### Density of states near the Fermi level and Fermi velocity across a set of crystals of three elements

We calculated the density of states near the Fermi level and Fermi velocity of 16 crystals of three elements with WC, running the calculations in GPAW. The table gathers the results. Before these calculations, the crystal structures had been relaxed with a different method, PBE. Note the difference in origin: the mean atomic mass follows from the formula, not from the calculations.

```
crystal                mean atomic mass (u)  DOS within 0.2 eV of the Fermi level (states/eV per atom)  mean Fermi velocity (×10⁵ m/s)
Fe2CoNi (P4/mmm)                         57                                                       1.22                            2.34
AlCoAg2 (Heusler)                        75                                                       1.17                            2.68
Co2NiAg (P4mm)                           71                                                       1.05                            2.85
CoAg2Pb (Heusler)                       120                                                       0.93                            2.72
Mn2CoNi (P4/mmm)                         57                                                       0.82                            2.53
ZrTaC2 (Pmm2)                            74                                                       0.68                            3.13
NiPdSi (half-Heusler)                    64                                                       0.62                            6.57
NaTiS2 (R-3m)                            34                                                       0.59                            2.75
LiTiS2 (R-3m)                            30                                                       0.59                            3.21
CoNiB2 (Amm2)                            35                                                       0.53                            3.23
Pd2BiSb (P-6m2)                         136                                                       0.49                            7.79
VMoN2 (P-6m2)                            44                                                       0.48                            4.20
NbMoN2 (P-6m2)                           54                                                       0.45                            4.80
Al2CoRh (P4/mmm)                         54                                                       0.35                            3.57
Nb2CO (P3m1)                             53                                                       0.29                            2.77
Al2PtIr (P4/mmm)                        110                                                       0.24                            8.63
```

As a rough rule, crystals with a higher density of states near the Fermi level tend to have a lower Fermi velocity. NiPdSi and Nb2CO run against this tendency. NiPdSi has the higher density of states near the Fermi level of the two (0.62 states/eV per atom and 0.29 states/eV per atom), while its Fermi velocity is higher (6.57 ×10⁵ m/s and 2.77 ×10⁵ m/s).